Here are 8 crystals with the fcc structure, each with its lattice parameter a and density as calculated using B3LYP in VASP 6.6.1.

```
crystal   a (Å)  density (g/cm³)
Cu       3.6925              8.4
Pb       5.0827             10.5
Sb       4.8664              7.0
Hf       4.4984             13.0
Pt       3.9994             20.3
Pd       3.9786             11.2
Au       4.2573             17.0
Ag       4.2568              9.3
```

In this table, the density does not rise or fall in any consistent way with the lattice parameter a. The lattice parameter a spans the range from 3.6925 Å for Cu to 5.0827 Å for Pb.